**Calculated bulk modulus and shear modulus of crystals of three elements**

The following table collects bulk modulus and shear modulus for 17 crystals of three elements. These are calculated values, obtained with PET-OMat-S using UPET 0.3.1.

| crystal | bulk modulus (GPa) | shear modulus (GPa) |
|---|---|---|
| TaW2N3 (P-6m2) | 341.57 | 148 |
| CoNiCu (Imm2) | 179.77 | 75 |
| MnFeB (P4/nbm) | 171.45 | 125 |
| V4Si7Ge (C2) | 166.64 | 127 |
| Ti2GaFe3 (P6_3/mmc) | 161.01 | 69 |
| Al2CuRu (Cmme) | 158.93 | 57 |
| AlCo3Cu (P2/m) | 155.39 | 69 |
| Mn2NiAu (P4/mmm) | 150.40 | 48 |
| Ni2SiGe (Cm) | 147.23 | 55 |
| YInN2 (C2/m) | 146.70 | 89 |
| ZnCo4Pb (P-6m2) | 126.72 | 29 |
| Co3NiSn4 (R3) | 116.18 | 45 |
| Mg3NCl3 (Pm-3m) | 69.24 | 51 |
| CdNiSb4 (P2_1/c) | 64.15 | 17 |
| SnPb3C2 (C222_1) | 53.58 | 24 |
| MgAgSn (half-Heusler) | 53.13 | 16 |
| Zr2InTe3 (P-3m1) | 40.60 | 15 |

Crystals with a higher bulk modulus tend to have a higher shear modulus as well. Al2CuRu and YInN2 are one example that goes against this tendency. Al2CuRu has the higher bulk modulus (158.93 GPa against 146.70 GPa), but its shear modulus is lower: 57 GPa against 89 GPa. The bulk modulus ranges from 40.60 GPa for Zr2InTe3 to 341.57 GPa for TaW2N3.